The following 11 crystals that contain indium are listed with their maximum zone-centre phonon frequency without LO shift, volume per atom and minimum optical phonon frequency, as calculated in SevenNet with SevenNet-0. Unlike the other values, the mean atomic mass is not computed. It is derived from the formula.

```
crystal                max. phonon at Γ, no LO shift (cm⁻¹)  volume per atom (Å³)  min. optical phonon at Γ (cm⁻¹)  mean atomic mass (u)
In4SiO8 (C2/m)                                       882.25                 13.66                             −283                 47.34
In2SbAs (P3m1)                                       181.27                 33.04                               41                106.58
AlInSbAs (Pm)                                        301.20                 29.63                               46                 84.62
ScGaIn4N6 (P3m1)                                     619.59                 15.10                               48                 54.83
La4InSi4Sn (P4/m)                                    353.37                 25.47                               49                 90.15
In2Ni (I4/mmm)                                       119.58                 19.04                               50                 96.11
In2NiAuPd2 (P3m1)                                    154.06                 16.75                               51                116.36
In2CS (R3m)                                          580.41                 20.92                               65                 68.43
Ga4InN5 (R3m)                                        663.16                 12.56                               67                 46.37
Ti2InN3 (P-3m1)                                      523.55                 10.66                              113                 42.10
AlInCu (half-Heusler)                                190.96                 18.91                              158                 68.45
```

The highest maximum zone-centre phonon frequency without LO shift belongs to In4SiO8, at 882.25 cm⁻¹. The lowest belongs to In2Ni, at 119.58 cm⁻¹. The table shows a tendency toward a lower maximum zone-centre phonon frequency without LO shift in crystals with a higher mean atomic mass. Compare In4SiO8 and Ti2InN3: mean atomic mass 47.34 u against 42.10 u, maximum zone-centre phonon frequency without LO shift 882.25 cm⁻¹ against 523.55 cm⁻¹. Here the higher mean atomic mass comes with a maximum zone-centre phonon frequency without LO shift that is higher.

Phonon frequencies are listed with imaginary values shown as negative numbers. Any negative value therefore indicates that the structure is unstable in this form.